Using UPET and PET-OMat-S+D3(BJ), I worked out the elastic constant C13, maximum zone-centre phonon frequency without LO shift and elastic constant C33 of 8 crystals that contain sulfur. The results are gathered in the table.

```
crystal            C13 (GPa)  max. phonon at Γ, no LO shift (cm⁻¹)  C33 (GPa)
Zn3BeSeS3 (R3m)           44                                502.05     144.31
MgZn2Cd3S6 (P3m1)         44                                386.04     111.25
BaBeS2 (P3m1)             32                                574.72     134.75
Ga4SeC2S (I-4)            75                                691.31     158.62
TiSn2Se5S (P3m1)          17                                320.86      32.18
Hg6TeS5 (P31m)            39                                271.91      82.57
GaInS2 (P3m1)             11                                329.51      42.96
Mg5TeSe2S2 (R3m)          36                                379.59      77.07
```

Ga4SeC2S has the highest maximum zone-centre phonon frequency without LO shift here (691.31 cm⁻¹), while Hg6TeS5 sits at the other end with 271.91 cm⁻¹. Crystals with a higher elastic constant C33 mostly turn out to have a higher maximum zone-centre phonon frequency without LO shift as well. The tendency does not hold for Hg6TeS5 compared with GaInS2. Although the elastic constant C33 of Hg6TeS5 is higher (82.57 GPa against 42.96 GPa), its maximum zone-centre phonon frequency without LO shift, 271.91 cm⁻¹, is lower than the 329.51 cm⁻¹ of GaInS2.